The mean nearest-neighbour distances of crystals of space group C2/m

Using PET-OMat-S in UPET, I worked out the mean nearest-neighbour distances for 14 crystals of space group C2/m, and these calculated values make up the table below. Unlike the other columns, the mean atomic mass comes straight from the formula rather than from the calculations.

\begin{tabular}{lrr}
\hline
crystal & mean atomic mass (u) & mean nearest-neighbour distance (Å) \\
\hline
FeCuB8 & 21 & 1.7706 \\
MnCuB8 & 20 & 1.7840 \\
Li3InCo2O6 & 29 & 1.9885 \\
Hf2TiVO8 & 49 & 1.9896 \\
Y2Sc3InN6 & 43 & 2.3022 \\
CoNi3Si8 & 38 & 2.3229 \\
ZnCuS2 & 48 & 2.3349 \\
Ni7Pd & 65 & 2.4812 \\
Co2Ni4Pt3 & 104 & 2.5431 \\
Mn2SeS & 55 & 2.5669 \\
MgMnS2 & 36 & 2.6055 \\
Zr3HfSe8 & 90 & 2.6926 \\
Tl2BiSbS4 & 108 & 2.9063 \\
KSb2 & 94 & 3.1364 \\
\hline
\end{tabular}

The mean nearest-neighbour distance is largest for KSb2, at 3.1364 Å, and smallest for FeCuB8, at 1.7706 Å. Broadly speaking, the mean nearest-neighbour distance and the mean atomic mass rise together, though there are some exceptions. One exception concerns MgMnS2 and Hf2TiVO8. The mean nearest-neighbour distance is larger for MgMnS2 (2.6055 Å) than for Hf2TiVO8 (1.9896 Å), while the mean atomic mass of MgMnS2, at 36 u, is lower than that of Hf2TiVO8, at 49 u.

This type of calculation does not establish that every crystal listed can be made. Some of them exist only on paper.